Calculated maximum gap near the Fermi level and maximum atomic spin moment of 11 point defects in crystals that contain phosphorus (PBE0, VASP 6.6.1). Before these calculations, each structure was relaxed with PBE.

```json
[
  {"crystal": "AlP", "crystal structure": "zinc blende", "defect": "Zn-doped, cell of 54 atoms", "max. gap near the Fermi level (eV)": 2.003, "max. spin moment of an atom (μB)": 0.06},
  {"crystal": "GaP", "crystal structure": "wurtzite", "defect": "Mg-doped, cell of 36 atoms", "max. gap near the Fermi level (eV)": 1.734, "max. spin moment of an atom (μB)": 0.05},
  {"crystal": "Al4InAs2P3", "crystal structure": "R3m", "defect": "Ge-doped, cell of 30 atoms", "max. gap near the Fermi level (eV)": 1.734, "max. spin moment of an atom (μB)": 0.17},
  {"crystal": "Al5As3P2", "crystal structure": "R3m", "defect": "Al vacancy (site 3 of 5), cell of 69 atoms", "max. gap near the Fermi level (eV)": 1.496, "max. spin moment of an atom (μB)": 0.29},
  {"crystal": "Al2AsP", "crystal structure": "P-4m2", "defect": "12.5% Ge", "max. gap near the Fermi level (eV)": 1.420, "max. spin moment of an atom (μB)": 0.25},
  {"crystal": "Al2SbP", "crystal structure": "P-4m2", "defect": "Al-on-Sb antisite, cell of 32 atoms", "max. gap near the Fermi level (eV)": 1.220, "max. spin moment of an atom (μB)": 0.15},
  {"crystal": "AlInAsP", "crystal structure": "P3m1", "defect": "S-doped, cell of 36 atoms", "max. gap near the Fermi level (eV)": 0.896, "max. spin moment of an atom (μB)": 0.04},
  {"crystal": "AlGa2In3As3P3", "crystal structure": "P31m", "defect": "In-on-P antisite, cell of 36 atoms", "max. gap near the Fermi level (eV)": 0.872, "max. spin moment of an atom (μB)": 0.25},
  {"crystal": "Ga3In2P5", "crystal structure": "Cm", "defect": "11.1% Pb", "max. gap near the Fermi level (eV)": 0.861, "max. spin moment of an atom (μB)": 0.08},
  {"crystal": "Li3Be4AgP4", "crystal structure": "I4mm", "defect": "P vacancy (site 1 of 3), cell of 23 atoms", "max. gap near the Fermi level (eV)": 0.572, "max. spin moment of an atom (μB)": 0.11},
  {"crystal": "InP", "crystal structure": "I-4m2", "defect": "Pb-doped, −0.5% biaxial strain in the (001) plane, cell of 32 atoms", "max. gap near the Fermi level (eV)": 0.473, "max. spin moment of an atom (μB)": 0.06}
]
```

The maximum atomic spin moment ranges from 0.04 μB for S-doped AlInAsP to 0.29 μB for the Al vacancy in Al5As3P2. Across the table, maximum atomic spin moment and maximum gap near the Fermi level vary without a clear relation.